### Table of crystals of the Cu3Au type: Fermi velocity, density of states near the Fermi level and mean nearest-neighbour distance

With r2SCAN in GPAW, the Fermi velocity, density of states near the Fermi level and mean nearest-neighbour distance were calculated for 8 crystals of the Cu3Au type. The results are listed in the table.

| crystal | mean Fermi velocity (×10⁵ m/s) | DOS within 0.2 eV of the Fermi level (states/eV per atom) | mean nearest-neighbour distance (Å) |
|---|---|---|---|
| V3Cu | 2.34 | 1.6 | 2.643 |
| Ta3Cu | 3.68 | 1.1 | 2.867 |
| Nb3Cu | 3.78 | 1.2 | 2.859 |
| AlPt3 | 4.02 | 0.7 | 2.756 |
| AgPt3 | 4.40 | 0.9 | 2.813 |
| CrRh3 | 5.03 | 1.0 | 2.689 |
| NbRh3 | 5.47 | 0.5 | 2.744 |
| NbIr3 | 6.49 | 0.3 | 2.758 |

Of all entries, the mean nearest-neighbour distance of Ta3Cu is largest (2.867 Å). That of V3Cu is smallest (2.643 Å). Between Fermi velocity and mean nearest-neighbour distance, no clear connection appears in this table. For V3Cu 2.643 Å, Nb3Cu 2.859 Å, Ta3Cu 2.867 Å, a single element moves down its group. Each step raises the mean nearest-neighbour distance.